# Effective hole mass and effective electron mass of crystals that contain sulfur

In this section I turn to 10 crystals that contain sulfur. Their effective hole mass and effective electron mass, as listed below, come from calculations with LDA that I carried out in FLEUR MaX-R8.1. Before these calculations, I relaxed the structures with a different method, PBE+D3(BJ). The mean atomic mass is derived from the formula of each crystal and not from the calculations.

| crystal | structure | hole mass (mₑ) | electron mass (mₑ) | mean atomic mass (u) |
|---|---|---|---|---|
| ZrS2 | CdI2 type | 0.58 | 0.519 | 51.8 |
| Al4TeSe2S | P3m1 | 0.31 | 0.440 | 53.2 |
| MoS2 | P6_3/mmc | 0.70 | 0.558 | 53.4 |
| TiSn4S10 | P-3m1 | 1.24 | 0.873 | 56.2 |
| GaInS2 | P3m1 | 0.25 | 0.136 | 62.2 |
| ZrSeS | P3m1 | 0.34 | 0.489 | 67.4 |
| PtSnS4 | P2/m | 0.46 | 0.461 | 73.7 |
| HfSeS | P3m1 | 0.26 | 0.472 | 96.5 |
| WSeS | P3m1 | 0.84 | 0.513 | 98.3 |
| BiSbTe2S | R3m | 0.20 | 0.255 | 123.6 |

I find that effective hole mass and effective electron mass tend to rise together: where the effective hole mass is larger, the effective electron mass is usually larger as well. A counterexample: Al4TeSe2S (effective hole mass 0.31 mₑ, effective electron mass 0.440 mₑ) and HfSeS (effective hole mass 0.26 mₑ, effective electron mass 0.472 mₑ). The effective hole mass of Al4TeSe2S is larger, yet its effective electron mass is smaller.